On the substitution energy, distance to the site's neighbours and change in volume per atom of sodium-doped crystals

Calculations with r2SCAN+rVV10 in the unnamed plane-wave code yield the substitution energy, distance to the site's neighbours and change in volume per atom of 10 sodium-doped crystals, which the table collects.

| crystal | crystal structure | defect | substitution energy (eV) | mean distance to neighbours (Å) | change in volume (%) |
|---|---|---|---|---|---|
| SnPb5Te4S2 | Pm | Na-doped, cell of 24 atoms | −0.668 | 3.1079 | −1.5 |
| K2PdCl4 | P4/mmm | Na-doped, cell of 28 atoms | 0.641 | 3.0578 | −2.1 |
| InSe | P-6m2 | Na-doped, cell of 32 atoms | 1.670 | 2.9973 | −0.1 |
| Hf2Ti5NbSi8 | Pmm2 | Na-doped, cell of 32 atoms | 2.275 | 2.9461 | 0.6 |
| PtSe2 | CdI2 type | Na-doped, cell of 54 atoms | 0.916 | 2.7525 | −1.9 |
| ZrS2 | CdI2 type | Na-doped, cell of 27 atoms | 6.847 | 2.7339 | −0.4 |
| MoS2 | P6_3/mmc | Na-doped, cell of 54 atoms | 5.648 | 2.5782 | 0.9 |
| ZrO2 | P2_1/c | Na-doped, cell of 24 atoms | 12.242 | 2.3164 | 2.0 |
| LiO | P6_3/mmc | Na-doped, cell of 72 atoms | 0.896 | 2.2234 | 1.7 |
| BiFeO3 | R3c | Na-doped, cell of 40 atoms | 1.764 | 2.2095 | 0.4 |

The distance to the site's neighbours and the change in volume per atom mostly move in opposite directions: crystals with a larger distance to the site's neighbours usually show a smaller change in volume per atom. Na-doped InSe and Na-doped PtSe2 go against this tendency: Na-doped InSe has the larger distance to the site's neighbours of the two (2.9973 Å against 2.7525 Å), yet its change in volume per atom, −0.1 %, is larger than that of Na-doped PtSe2, −1.9 %. Taking the 3 crystals that contain oxygen as a group, their mean change in volume per atom is 1.4 %, against −0.6 % for all others.